## Computed Young's modulus, basal-plane phonon-limited hole mobility at 300 K, isotopically pure lattice thermal conductivity at 300 K and entropy at 298 K of crystals of space group P3m1 that contain nitrogen

This table gives the Young's modulus, basal-plane phonon-limited hole mobility at 300 K, isotopically pure lattice thermal conductivity at 300 K and entropy at 298 K of 7 crystals of space group P3m1 that contain nitrogen. The values come from PBEsol calculations run in Quantum ESPRESSO 7.5. For the mobility, the bands were fitted to HSE06 in VASP, and the electron–phonon couplings come from a GGA in Quantum ESPRESSO.

| crystal | Young's modulus (GPa) | basal-plane phonon-limited hole mobility at 300 K (cm²/(V s)) | lattice thermal conductivity at 300 K, single isotopes (W/(m K)) | entropy at 298 K (J/(K·mol of atoms)) |
|---|---|---|---|---|
| YScInN3 | 261 | 98.83 | 8.60 | 21 |
| ScInN2 | 128 | 24.82 | 58.05 | 20 |
| Al2InN3 | 219 | 39.11 | 79.38 | 15 |
| InAlN2 | 196 | 44.32 | 91.04 | 17 |
| Al2GaN3 | 287 | 46.14 | 138.97 | 12 |
| GaBPN | 289 | 270.73 | 150.42 | 14 |
| GaAlN2 | 283 | 50.39 | 182.31 | 13 |

GaAlN2 has the highest isotopically pure lattice thermal conductivity at 300 K, with 182.31 W/(m K). YScInN3 has the lowest, with 8.60 W/(m K). The isotopically pure lattice thermal conductivity at 300 K mostly falls as the entropy at 298 K rises. Crystals with a higher entropy at 298 K usually show a lower isotopically pure lattice thermal conductivity at 300 K. InAlN2 and Al2InN3 go against this tendency. InAlN2 has the higher entropy at 298 K of the two (17 J/(K·mol of atoms) against 15 J/(K·mol of atoms)). Yet its isotopically pure lattice thermal conductivity at 300 K is higher (91.04 W/(m K) against 79.38 W/(m K)). Among the crystals, 4 contain indium. Their mean isotopically pure lattice thermal conductivity at 300 K is 59.27 W/(m K), against 157.23 W/(m K) for the rest.